### Computed band gap and mean nearest-neighbour distance for a set of sheets that contain nitrogen

The band gap and mean nearest-neighbour distance given below for 17 sheets that contain nitrogen were obtained from PBEsol calculations performed with VASP.

| crystal | band gap (eV) | mean nearest-neighbour distance (Å) |
|---|---|---|
| Ge2BrN | 0.82 | 2.161 |
| B6P5N | 1.22 | 1.703 |
| La2IBrN2 | 0.63 | 2.288 |
| LuNbBr2N2 | 0.82 | 2.281 |
| Ge2TeN2 | 0.00 | 2.111 |
| ScNbBr2N2 | 0.78 | 2.249 |
| Ga3Sb2N | 0.00 | 2.079 |
| ZrSnN2Cl2 | 1.34 | 2.304 |
| BiPN2F2 | 2.64 | 1.679 |
| Ga3As2N | 0.26 | 2.005 |
| ZrHfBr2N2 | 1.76 | 2.369 |
| Y2CIBrN | 0.00 | 2.176 |
| B2SbN | 0.16 | 1.651 |
| VSbN2Cl2 | 0.00 | 2.229 |
| Lu2CIBrN | 0.00 | 2.137 |
| ZrTiTe2N | 0.00 | 2.470 |
| BiSbN2F2 | 1.80 | 2.076 |

Within this set, the mean nearest-neighbour distance shows no systematic dependence on the band gap.